Films with (100) faces that contain arsenic: electron affinity, ionisation energy and band gap

We report the electron affinity, ionisation energy and band gap of 9 films with (100) faces that contain arsenic. The values were obtained from PBE0@PBE calculations in GPAW 26.7.0. Structural relaxation was carried out earlier with a separate method, PBEsol.

```
crystal            crystal structure                     film  electron affinity (eV)  ionisation energy (eV)  band gap (eV)
Al2InAsP2(100)                  Imm2                    4.0 Å                   3.057                   6.496          3.439
Si2Ge2AsN3O2(100)                  –  10 Å, As at the surface                   3.154                   6.213          3.058
Al3In2As5(100)                  Imm2                    4.1 Å                   3.109                   6.188          3.079
Ga5SbAs4(100)                   Imm2                    4.1 Å                   3.145                   5.858          2.713
GaIn2AsP2(100)                  Imm2                    8.2 Å                   3.330                   5.836          2.506
Ga3SbAs2(100)                   Imm2                    6.2 Å                   4.169                   5.529          1.360
RbAsC2N2(100)                      –   9 Å, As at the surface                   1.585                   5.471          3.886
Ga3In2As5(100)                    C2                   18.5 Å                   3.396                   5.408          2.012
AlIn4As3P2(100)                   C2                   18.7 Å                   2.894                   5.000          2.106
```

The band gap mostly decreases as the electron affinity increases, so a larger electron affinity usually means a smaller band gap. Si2Ge2AsN3O2(100) and AlIn4As3P2(100) run against this tendency. Si2Ge2AsN3O2(100) has the larger electron affinity of the two (3.154 eV against 2.894 eV), yet its band gap is larger (3.058 eV against 2.106 eV). The mean electron affinity is 3.510 eV among the 4 crystals that contain gallium and 2.760 eV among the others. Across the table, the electron affinity spans from 1.585 eV for RbAsC2N2(100) up to 4.169 eV for Ga3SbAs2(100).